## Crystals of space group F-43m that contain oxygen, calculated lattice parameter a, maximum atomic spin moment and formation energy

Below are lattice parameter a, maximum atomic spin moment and formation energy of 15 crystals of space group F-43m that contain oxygen. All values were calculated with PBEsol in VASP 6.6.1.

\begin{tabular}{lrrr}
\hline
crystal & a (Å) & max. spin moment of an atom (μB) & formation energy (eV/atom) \\
\hline
KEuHfWO6 & 8.0167 & 6.584 & -2.821 \\
CsLaTaFeO6 & 8.0494 & 3.925 & -2.379 \\
AlGaFe4O8 & 8.3098 & 3.822 & -1.628 \\
BaHfMnWO6 & 7.9137 & 3.691 & -1.905 \\
Cr4CdCoO8 & 8.4488 & 2.859 & -1.675 \\
ZnCr4CoO8 & 8.3017 & 2.850 & -1.759 \\
Co5O8 & 7.9283 & 2.524 & -1.085 \\
SrFeSnBiO6 & 8.1049 & 2.373 & -1.472 \\
BaSrFeCuO6 & 7.7503 & 2.357 & -1.740 \\
CaRuPbBiO6 & 8.3204 & 1.934 & -1.351 \\
BaSrVSbO6 & 8.0028 & 1.778 & -2.402 \\
BaSrNiMoO6 & 7.8996 & 1.558 & -2.324 \\
TiNi4GeO8 & 8.2350 & 1.516 & -1.444 \\
Al4CdCuO8 & 8.2533 & 0.601 & -2.433 \\
KLaNbRuO6 & 7.8855 & 0.458 & -2.419 \\
\hline
\end{tabular}

No clear relation between lattice parameter a and maximum atomic spin moment shows in this table. Maximum atomic spin moment is largest for KEuHfWO6 (6.584 μB) and smallest for KLaNbRuO6 (0.458 μB).